**Calculated density of states near the Fermi level and volume per atom for crystals that contain germanium**

The table lists density of states near the Fermi level and volume per atom for 10 crystals that contain germanium, calculated with LDA in SIESTA 5.4.2. The mean atomic mass is not a calculated result. It follows from the formula.

<table>
<tr><th>crystal</th><th>mean atomic mass (u)</th><th>DOS within 0.2 eV of the Fermi level (states/eV per atom)</th><th>volume per atom (Å³)</th></tr>
<tr><td>Ge5C (Imm2)</td><td>62.53</td><td>0.067</td><td>18.49</td></tr>
<tr><td>GeP (R-3m)</td><td>51.80</td><td>0.086</td><td>20.59</td></tr>
<tr><td>Si5Ge4Sn (R3m)</td><td>54.97</td><td>0.091</td><td>22.15</td></tr>
<tr><td>Si4GeSnC4 (Imm2)</td><td>35.17</td><td>0.095</td><td>12.71</td></tr>
<tr><td>Ge2C (I4_1/amd)</td><td>52.42</td><td>0.116</td><td>15.04</td></tr>
<tr><td>PdPtSiGe (Pmn2_1)</td><td>100.55</td><td>0.227</td><td>15.13</td></tr>
<tr><td>HfTi3Si3Ge (Pm)</td><td>59.87</td><td>0.278</td><td>15.07</td></tr>
<tr><td>PtIr3SiGe3 (Pm)</td><td>127.21</td><td>0.302</td><td>15.12</td></tr>
<tr><td>Ru3Mo3SiGe2 (P-6)</td><td>84.93</td><td>1.032</td><td>14.20</td></tr>
<tr><td>Co2Ge (P6_3/mmc)</td><td>63.50</td><td>1.077</td><td>10.92</td></tr>
</table>

Where the density of states near the Fermi level is higher, the volume per atom is smaller in most cases. PtIr3SiGe3 and Si4GeSnC4 run against this: PtIr3SiGe3 has the higher density of states near the Fermi level (0.302 states/eV per atom against 0.095 states/eV per atom), yet its volume per atom is larger, 15.12 Å³ against 12.71 Å³. A further exception: Si5Ge4Sn has the higher density of states near the Fermi level (0.091 states/eV per atom against 0.067 states/eV per atom), yet its volume per atom is larger than that of Ge5C (22.15 Å³ against 18.49 Å³). The volume per atom is largest for Si5Ge4Sn and smallest for Co2Ge, at 22.15 Å³ and 10.92 Å³.